Calculated density of states near the Fermi level and work function are given below for 6 films with (001) faces that contain silicon. All values were obtained with PBEsol using CP2K. The crystal structures were relaxed beforehand with PBE.

```
crystal        crystal structure                    film  DOS within 0.2 eV of the Fermi level (states/eV per atom)  work function (eV)
ZrVSi(001)                P4/nmm                  14.5 Å                                                      0.872                3.01
TiSi(001)                   Pnma                  10.0 Å                                                      0.858                4.20
CoMoSi(001)                 Pnma                  10.4 Å                                                      0.927                4.51
Ta3SiGe5(001)                 C2                   6.8 Å                                                      0.684                4.64
Ni3Si2Ge(001)                  –  8 Å, Ge at the surface                                                      0.379                4.65
NiSi(001)                      –  8 Å, Si at the surface                                                      0.475                4.66
```

There is a broad tendency for the density of states near the Fermi level to fall as the work function rises, with some exceptions. CoMoSi(001) and ZrVSi(001) run against this trend. The work function of CoMoSi(001) is larger (4.51 eV versus 3.01 eV), while its density of states near the Fermi level is higher (0.927 states/eV per atom versus 0.872 states/eV per atom). Ta3SiGe5(001) and Ni3Si2Ge(001) have almost the same work function (4.64 eV and 4.65 eV) but clearly different values of density of states near the Fermi level (0.684 states/eV per atom and 0.379 states/eV per atom). NiSi(001) has the largest work function in the table, at 4.66 eV, while ZrVSi(001) has the smallest, at 3.01 eV.